## Change in volume per atom, distance to the site's neighbours and maximum gap near the Fermi level of indium-doped crystals

This entry covers 9 indium-doped crystals. Their change in volume per atom, distance to the site's neighbours and maximum gap near the Fermi level were calculated with r2SCAN, using VASP.

| crystal | crystal structure | defect | change in volume (%) | mean distance to neighbours (Å) | max. gap near the Fermi level (eV) |
|---|---|---|---|---|---|
| Mg3ZnGe2O8 | R-3m | In-doped, cell of 28 atoms | 3.7 | 2.028 | 2.59 |
| AlAgO2 | R-3m | In-doped, cell of 28 atoms | 4.5 | 2.131 | 1.72 |
| Ge2SiN4 | spinel | In-doped, cell of 28 atoms | 3.1 | 2.146 | 1.52 |
| MgGeAs2 | I-42d | In-doped, cell of 32 atoms | 1.5 | 2.616 | 1.15 |
| Pb3O4 | Pbam | In-doped, cell of 28 atoms | -2.6 | 2.214 | 1.10 |
| Al5B2P7 | Imm2 | In-doped, cell of 28 atoms | 1.6 | 2.491 | 1.07 |
| ZnHgSeS | Pmm2 | In-doped, cell of 32 atoms | 1.1 | 2.566 | 0.48 |
| Mg2Ge | antifluorite | In-doped, cell of 48 atoms | 1.3 | 2.809 | 0.28 |
| Ge2SnTe3 | Cm | In-doped, cell of 24 atoms | -1.1 | 3.165 | 0.27 |

Of all entries, In-doped Ge2SnTe3 shows the largest distance to the site's neighbours (3.165 Å). The smallest distance to the site's neighbours belongs to In-doped Mg3ZnGe2O8 (2.028 Å). Crystals with a larger maximum gap near the Fermi level mostly have a smaller distance to the site's neighbours. The tendency has exceptions. In-doped MgGeAs2 has a larger maximum gap near the Fermi level than In-doped Al5B2P7, at 1.15 eV against 1.07 eV. Yet its distance to the site's neighbours is larger, at 2.616 Å against 2.491 Å. Averaged over the 3 crystals that contain oxygen, the distance to the site's neighbours is 2.124 Å. Averaged over all others, it is 2.632 Å.